### Calculated formation energy, density and volume per atom of crystals of space group I4/mmm

For 16 crystals of space group I4/mmm, the formation energy, density and volume per atom were calculated with SevenNet-l3i5, using SevenNet, and the results are collected in the table. Mean atomic masses were worked out from the formulas and do not depend on the method of calculation.

```json
[
  {"crystal": "CuAuSn", "mean atomic mass (u)": 126.41, "formation energy (eV/atom)": -0.10, "density (g/cm³)": 11.12, "volume per atom (Å³)": 18.883},
  {"crystal": "LiAu3", "mean atomic mass (u)": 149.46, "formation energy (eV/atom)": -0.36, "density (g/cm³)": 14.58, "volume per atom (Å³)": 17.027},
  {"crystal": "WMo2", "mean atomic mass (u)": 125.25, "formation energy (eV/atom)": -0.04, "density (g/cm³)": 12.99, "volume per atom (Å³)": 16.009},
  {"crystal": "Al10CuPt4", "mean atomic mass (u)": 74.25, "formation energy (eV/atom)": -0.78, "density (g/cm³)": 7.14, "volume per atom (Å³)": 17.262},
  {"crystal": "NiPt2", "mean atomic mass (u)": 149.62, "formation energy (eV/atom)": -0.02, "density (g/cm³)": 18.11, "volume per atom (Å³)": 13.717},
  {"crystal": "LiCu3", "mean atomic mass (u)": 49.39, "formation energy (eV/atom)": -0.05, "density (g/cm³)": 6.86, "volume per atom (Å³)": 11.949},
  {"crystal": "Ni3Sn", "mean atomic mass (u)": 73.70, "formation energy (eV/atom)": -0.20, "density (g/cm³)": 9.44, "volume per atom (Å³)": 12.970},
  {"crystal": "TlNi2Se2", "mean atomic mass (u)": 95.94, "formation energy (eV/atom)": -0.28, "density (g/cm³)": 7.88, "volume per atom (Å³)": 20.207},
  {"crystal": "Mg4CuO5", "mean atomic mass (u)": 24.08, "formation energy (eV/atom)": -2.24, "density (g/cm³)": 4.16, "volume per atom (Å³)": 9.608},
  {"crystal": "BaMgAs", "mean atomic mass (u)": 78.85, "formation energy (eV/atom)": -0.42, "density (g/cm³)": 3.92, "volume per atom (Å³)": 33.400},
  {"crystal": "ZrFe2Si2", "mean atomic mass (u)": 51.82, "formation energy (eV/atom)": -0.69, "density (g/cm³)": 6.23, "volume per atom (Å³)": 13.819},
  {"crystal": "Ni2Cu3", "mean atomic mass (u)": 61.60, "formation energy (eV/atom)": 0.01, "density (g/cm³)": 9.03, "volume per atom (Å³)": 11.325},
  {"crystal": "Mg2Al5", "mean atomic mass (u)": 26.22, "formation energy (eV/atom)": 0.01, "density (g/cm³)": 2.41, "volume per atom (Å³)": 18.037},
  {"crystal": "Zr3TiO8", "mean atomic mass (u)": 37.46, "formation energy (eV/atom)": -3.12, "density (g/cm³)": 5.71, "volume per atom (Å³)": 10.898},
  {"crystal": "TaNb2C3", "mean atomic mass (u)": 67.13, "formation energy (eV/atom)": -0.56, "density (g/cm³)": 9.80, "volume per atom (Å³)": 11.372},
  {"crystal": "Sr2CuO4", "mean atomic mass (u)": 43.25, "formation energy (eV/atom)": -1.79, "density (g/cm³)": 5.30, "volume per atom (Å³)": 13.557}
]
```

The density spans from 2.41 g/cm³ for Mg2Al5 to 18.11 g/cm³ for NiPt2. As a rule, where the mean atomic mass is higher, the density is higher too. The tendency does not hold for BaMgAs compared with LiCu3. With 78.85 u its mean atomic mass is higher than the 49.39 u of LiCu3, while its density of 3.92 g/cm³ is lower than 6.86 g/cm³. Why is BaMgAs less dense than LiCu3 when its atoms are heavier? They take up more room, at 33.400 Å³ per atom against 11.949 Å³. For the 3 crystals that contain magnesium, the density averages 3.50 g/cm³. The others average 9.55 g/cm³.